# Band gap and volume per atom of crystals that contain oxygen, calculated

Scope: 18 crystals that contain oxygen. Quantities: band gap and volume per atom. All were calculated with PBEsol in VASP 6.6.1.

| crystal | structure | band gap (eV) | volume per atom (Å³) |
|---|---|---|---|
| LaCuPO | R-3m | 0.00 | 17.057 |
| TaPbSeO3 | Amm2 | 0.00 | 19.860 |
| KH2Cl3O | Pc | 2.90 | 20.770 |
| Ba2LaVO6 | C2/m | 1.56 | 14.948 |
| Ti2SnPbO6 | Fm-3m | 1.20 | 11.970 |
| WGeO5 | Pmma | 0.20 | 12.154 |
| ZrHf2Si3O12 | P1 | 4.71 | 16.611 |
| Nd2NiO4 | I4/mmm | 0.00 | 12.427 |
| KNaNb2O6 | P4/mmm | 1.56 | 12.459 |
| KScZr2O6 | P4/mmm | 1.68 | 13.361 |
| ScFe2BiO6 | C2/m | 0.00 | 10.425 |
| Co2PdPtO4 | C2/m | 0.00 | 10.075 |
| CuSnO3 | R-3 | 0.00 | 11.264 |
| BaZr3O6 | P4/mmm | 0.00 | 13.950 |
| InCuSi2O6 | R3 | 0.27 | 9.806 |
| Ga2Cd4O7 | P6_3/mmc | 0.00 | 13.702 |
| Li2H2SO5 | P2_1 | 5.82 | 10.231 |
| CrCo2CuO4 | C2/m | 0.00 | 9.946 |

The volume per atom ranges from 9.806 Å³ for InCuSi2O6 to 20.770 Å³ for KH2Cl3O. The band gap does not follow the volume per atom in any clear way in this set. Co2PdPtO4 and Li2H2SO5 have nearly the same volume per atom (10.075 Å³ and 10.231 Å³). Their band gap differs clearly: 0.00 eV against 5.82 eV.

With PBEsol, calculated band gaps usually come out smaller than measured ones. These calculations do not show whether all of these crystals can be made. Some exist only on paper.